Crystals of two elements: density, density of states near the Fermi level and mean nearest-neighbour distance

This brief covers 13 crystals of two elements. The density, density of states near the Fermi level and mean nearest-neighbour distance in the table come from my HSE06 calculations in the unnamed plane-wave code.

```
crystal               density (g/cm³)  DOS within 0.2 eV of the Fermi level (states/eV per atom)  mean nearest-neighbour distance (Å)
MoB (I4_1/amd)                   8.74                                                       0.27                                2.082
Pt2B (Pnnm)                     17.14                                                       0.18                                2.138
Ta2S5 (Cmmm)                     4.98                                                       0.24                                2.375
RuGe (C2/m)                      9.61                                                       0.42                                2.487
TaCu5 (C2/m)                    10.58                                                       0.31                                2.562
Cu3Ge (I4/mmm)                   8.57                                                       0.20                                2.612
AlPt (CsCl type)                12.81                                                       0.27                                2.654
Ti2Al (P6_3/mmc)                 4.16                                                       0.71                                2.662
TaPd (P4/nmm)                   14.59                                                       0.36                                2.686
Ta8Cr (I4/mmm)                  15.90                                                       0.99                                2.765
Ti6Ta (I4/mmm)                   6.36                                                       1.18                                2.777
Ta3W (Fm-3m)                    17.36                                                       0.86                                2.826
In2Au (antifluorite)             9.91                                                       0.31                                2.853
```

As a rule, the mean nearest-neighbour distance is larger where the density of states near the Fermi level is higher, with some exceptions. Ti2Al and In2Au do not fit the tendency. With 0.71 states/eV per atom against 0.31 states/eV per atom, Ti2Al has the higher density of states near the Fermi level, while its mean nearest-neighbour distance of 2.662 Å is smaller than the 2.853 Å of In2Au. The tendency also fails for RuGe and AlPt. I get 0.42 states/eV per atom and 0.27 states/eV per atom for the density of states near the Fermi level, so RuGe has the higher density of states near the Fermi level, but I get 2.487 Å and 2.654 Å for the mean nearest-neighbour distance, so its mean nearest-neighbour distance is smaller.